## The formation energy, mean nearest-neighbour distance and density of crystals of two elements

UPET was used with PET-OMAD-S to calculate the formation energy, mean nearest-neighbour distance and density of 11 crystals of two elements. The table gives the results. Unlike the other columns, the mean atomic mass is fixed by the formula. It was not calculated.

<table>
<tr><th>crystal</th><th>formation energy (eV/atom)</th><th>mean atomic mass (u)</th><th>mean nearest-neighbour distance (Å)</th><th>density (g/cm³)</th></tr>
<tr><td>RhSi (P2_1/c)</td><td>-0.899</td><td>65.5</td><td>2.40</td><td>8.37</td></tr>
<tr><td>SnP (I4mm)</td><td>-0.066</td><td>74.8</td><td>2.60</td><td>5.76</td></tr>
<tr><td>TiRh3 (Cu3Au type)</td><td>-0.647</td><td>89.1</td><td>2.68</td><td>10.82</td></tr>
<tr><td>SiGe (Iba2)</td><td>0.125</td><td>50.4</td><td>2.38</td><td>4.34</td></tr>
<tr><td>LiAl (Fd-3m)</td><td>-0.171</td><td>17.0</td><td>2.74</td><td>1.79</td></tr>
<tr><td>GaBi (zinc blende)</td><td>0.057</td><td>139.4</td><td>2.74</td><td>7.31</td></tr>
<tr><td>Ru3W (P6_3/mmc)</td><td>-0.083</td><td>121.8</td><td>2.67</td><td>14.59</td></tr>
<tr><td>Li2Cu (R3m)</td><td>0.052</td><td>25.8</td><td>2.59</td><td>3.11</td></tr>
<tr><td>MgRh (CsCl type)</td><td>-0.390</td><td>63.6</td><td>2.67</td><td>7.22</td></tr>
<tr><td>BaLi3 (Fm-3m)</td><td>0.096</td><td>39.5</td><td>3.46</td><td>2.07</td></tr>
<tr><td>ZnAu3 (Cu3Au type)</td><td>-0.148</td><td>164.1</td><td>2.84</td><td>16.89</td></tr>
</table>

Crystals with a higher mean atomic mass mostly have a higher density as well. Check GaBi and TiRh3 for yourself. GaBi has the higher mean atomic mass (139.4 u, against 89.1 u for TiRh3), yet its density (7.31 g/cm³) is lower than that of TiRh3 (10.82 g/cm³).

GaBi has the heavier atoms, yet it is the less dense of the two. Its atoms take up more room: 31.6 Å³ per atom against 13.7 Å³ for TiRh3. That accounts for it, since density is mean atomic mass over volume per atom. For ZnAu3, the density is 16.89 g/cm³. No other crystal here reaches that. At the other end stands LiAl, with 1.79 g/cm³. Averaged over the 3 crystals that contain lithium, the density is 2.32 g/cm³. Averaged over the others, it is 9.41 g/cm³.